The following 7 crystals of three elements were calculated with optB88-vdW in VASP, and the table reports their minimum direct gaps. The geometries were taken from an earlier relaxation performed with PBE. The mean atomic mass given in the table is derived from the composition alone.

```
crystal   structure  minimum direct gap (eV)  mean atomic mass (u)
Si4SnC5        P3m1                     2.42                    29
NaNbO2     P6_3/mmc                     1.65                    37
Al2CdTe4        I-4                     1.59                    97
TiSiC2       P6_3mc                     1.22                    25
NaAu3S2        C2/m                     1.08                   113
HfWO5        Pmn2_1                     1.08                    63
AgAu3S2        C2/m                     0.47                   127
```

Among the crystals listed, Si4SnC5 has the largest minimum direct gap, at 2.42 eV, while AgAu3S2 has the smallest, at 0.47 eV. The minimum direct gaps and mean atomic masses broadly run against each other: where the minimum direct gap is larger, the mean atomic mass is mostly lower. One departure concerns NaNbO2 and TiSiC2. The minimum direct gap is 1.65 eV for NaNbO2 and 1.22 eV for TiSiC2, while the mean atomic mass is 37 u and 25 u respectively, so the mean atomic mass of NaNbO2 is higher despite the larger minimum direct gap.